**Formation energy and mean nearest-neighbour distance of crystals that contain tin**

Below are formation energy and mean nearest-neighbour distance of 16 crystals that contain tin. The values come from r2SCAN calculations run in VASP.

| crystal | formation energy (eV/atom) | mean nearest-neighbour distance (Å) |
|---|---|---|
| Sn3PbSe4 (Pm-3m) | -0.465 | 3.03 |
| Sr2AlInSn2 (P6_3mc) | -0.574 | 3.01 |
| Ge2Sn2TeSe3 (P4/mmm) | -0.187 | 2.95 |
| CdAuSn (P6_3/mmc) | 0.023 | 2.89 |
| AgAu2Sn (P4/mmm) | -0.043 | 2.85 |
| Cd4SnS5 (R-3m) | -0.647 | 2.75 |
| Zn3Sn3As4 (P-42m) | 0.172 | 2.66 |
| CuAuSn2 (R3) | -0.061 | 2.65 |
| Ni3Cu3Sn2 (Pmm2) | -0.055 | 2.58 |
| GeSn (Pmna) | 0.070 | 2.57 |
| ZnAu2SnS4 (I-4) | -0.323 | 2.39 |
| Si4Sn3C (Pm) | 0.332 | 2.24 |
| Si6SnC (P-42m) | 0.313 | 2.17 |
| CdSnB4 (Pmmm) | 0.595 | 2.12 |
| MgSnO2 (P4_2mc) | -1.934 | 2.04 |
| TiSn3O8 (P3m1) | -1.828 | 1.86 |

At the top of the formation energy range is CdSnB4 with 0.595 eV/atom. At the bottom is MgSnO2 with -1.934 eV/atom. Mean nearest-neighbour distance and formation energy show no clear relation in this table.